Here are 13 point defects in crystals that contain hafnium, each with its density of states near the Fermi level, outward shift of the neighbours, maximum shift of a host atom and defect formation energy as calculated with PBEsol in the unnamed plane-wave code.

```
crystal     crystal structure                                             defect  DOS within 0.4 eV of the Fermi level (states/eV per atom)  mean outward shift of neighbours (Å)  max. shift of a host atom (Å)  defect formation energy (eV)
Zr3Hf2N5                 C2/m         Zr vacancy (site 1 of 2), cell of 29 atoms                                                        0.3                                   0.1                           0.11                          2.86
HfTaNbC3                 Imm2                       Nb vacancy, cell of 29 atoms                                                        0.3                                   0.1                           0.11                          5.73
Hf2CO                    R-3m                        O vacancy, cell of 27 atoms                                                        0.3                                   0.0                           0.06                          4.51
ZrHfTiN3                 P3m1                       Ti vacancy, cell of 23 atoms                                                        0.3                                   0.1                           0.09                          3.61
Zr3HfNb2N6              P-6m2          N vacancy (site 1 of 3), cell of 47 atoms                                                        0.3                                   0.0                           0.06                          3.54
HfMoCN                   P3m1                  N-on-C antisite, cell of 36 atoms                                                        0.4                                   0.0                           0.01                         -1.73
Zr2HfTi2N5               C2/m                Hf-on-Zr antisite, cell of 30 atoms                                                        0.4                                   0.0                           0.03                          0.02
ZrHfTa2N2                P4mm                Ta-on-Hf antisite, cell of 24 atoms                                                        0.6                                   0.0                           0.04                          0.42
HfTi7N4                  Amm2         Ti vacancy (site 3 of 4), cell of 23 atoms                                                        0.6                                   0.0                           0.10                          4.17
HfRe2                P6_3/mmc  Hf-on-Re antisite (site 2 of 2), cell of 36 atoms                                                        0.8                                   0.0                           0.07                          1.70
ZrHf3                    Pmm2                Hf-on-Zr antisite, cell of 32 atoms                                                        0.9                                   0.0                           0.01                          0.00
Zr4Hf                   P-6m2                Zr-on-Hf antisite, cell of 40 atoms                                                        1.1                                   0.0                           0.01                          0.02
Y3Hf3CoHg2               Amm2  Y-on-Hf antisite (next to 2 Co), cell of 27 atoms                                                        1.1                                   0.1                           0.16                          0.01
```

Ordering the crystals by rising maximum shift of a host atom puts them roughly in order of rising outward shift of the neighbours too. The tendency does not hold for the Ti vacancy in HfTi7N4 and the Ti vacancy in ZrHfTiN3. With 0.10 Å, the Ti vacancy in HfTi7N4 has a larger maximum shift of a host atom than the Ti vacancy in ZrHfTiN3 (0.09 Å), while its outward shift of the neighbours, 0.0 Å, is smaller than that of the Ti vacancy in ZrHfTiN3 (0.1 Å).